Computed effective electron mass and minimum direct gap of crystals that contain boron

The table lists effective electron mass and minimum direct gap for 10 crystals that contain boron. All values were calculated with LDA in CP2K 2026.2. Geometries come from a prior relaxation with PBEsol.

| crystal | structure | electron mass (mₑ) | minimum direct gap (eV) |
|---|---|---|---|
| BN | wurtzite | 0.40 | 8.226 |
| AlB2N3 | Cmc2_1 | 0.46 | 4.945 |
| Al2GaB2N5 | R3m | 0.40 | 3.654 |
| Al3Ga2BN6 | P31m | 0.31 | 3.425 |
| Sc2Al3BN6 | Cm | 1.28 | 3.007 |
| AlGa2BN4 | P3m1 | 0.33 | 2.954 |
| YSc3B2N6 | Cm | 1.25 | 2.215 |
| ScIn2B3N6 | P31m | 0.53 | 1.872 |
| YGa4BN6 | P3m1 | 0.23 | 1.801 |
| LaCo3B4O12 | R32 | 1.74 | 0.657 |

Effective electron mass ranges from 0.23 mₑ for YGa4BN6 up to 1.74 mₑ for LaCo3B4O12. Across these crystals, knowing the effective electron mass says little about the minimum direct gap. For the 4 entries that contain gallium, the mean effective electron mass comes to 0.32 mₑ, while the rest come to 0.94 mₑ.